Table of mean nearest-neighbour distance, elastic constant C13 and lattice parameter c, calculated with r2SCAN in the unnamed plane-wave code, covering 6 crystals of space group R32 that contain nitrogen.

```
crystal  mean nearest-neighbour distance (Å)  C13 (GPa)   c (Å)
TaNb2N3                               2.2233      142.1  8.6372
Ta2NbN3                               2.2206      146.3  8.6451
Ta2WN3                                2.2099      206.5  8.6132
TaW2N3                                2.1991      250.7  8.6260
TaMo2N3                               2.1881      226.0  8.5310
TaV2N3                                2.1004      138.8  8.1690
```

Range of mean nearest-neighbour distance: from 2.1004 Å for TaV2N3 up to 2.2233 Å for TaNb2N3. Most crystals with a larger mean nearest-neighbour distance have a larger lattice parameter c too, but the trend is not strict. Compare TaNb2N3 with Ta2NbN3: TaNb2N3 has the larger mean nearest-neighbour distance (2.2233 Å against 2.2206 Å) but the smaller lattice parameter c (8.6372 Å against 8.6451 Å).